### Results for films with (100) faces: surface energy and mean nearest-neighbour distance

The table covers 9 films with (100) faces. Their surface energy and mean nearest-neighbour distance were obtained from calculations with PET-OMat-S in UPET.

| crystal | crystal structure | film | surface energy (J/m²) | mean nearest-neighbour distance (Å) |
|---|---|---|---|---|
| Al2CO(100) | Ima2 | 7.9 Å | 1.505 | 1.88 |
| CrSnO4(100) | Cmmm | 13.0 Å | 0.956 | 1.94 |
| TiTaN(100) | Cmmm | 10.5 Å | 2.240 | 2.09 |
| FeCo(100) | Cmmm | 6.9 Å | 2.685 | 2.39 |
| ZnCu2(100) | I4/mmm | 5.3 Å | 1.365 | 2.47 |
| Ta2Ni3(100) | P4/nmm | 4.7 Å | 2.834 | 2.52 |
| Ga5Mo2(100) | P4/mbm | 4.6 Å | 1.336 | 2.53 |
| ZrGe(100) | NiAs type | 3.8 Å | 1.261 | 2.67 |
| TiGa3(100) | I4/mmm | 7.5 Å | 1.348 | 2.69 |

Ta2Ni3(100) has the highest surface energy in the table (2.834 J/m²), and CrSnO4(100) has the lowest surface energy (0.956 J/m²). Mean nearest-neighbour distance and surface energy show no consistent trend with respect to each other here. The mean nearest-neighbour distance of Ta2Ni3(100) (2.52 Å) is close to that of Ga5Mo2(100) (2.53 Å). Their surface energies, 2.834 J/m² and 1.336 J/m², are not.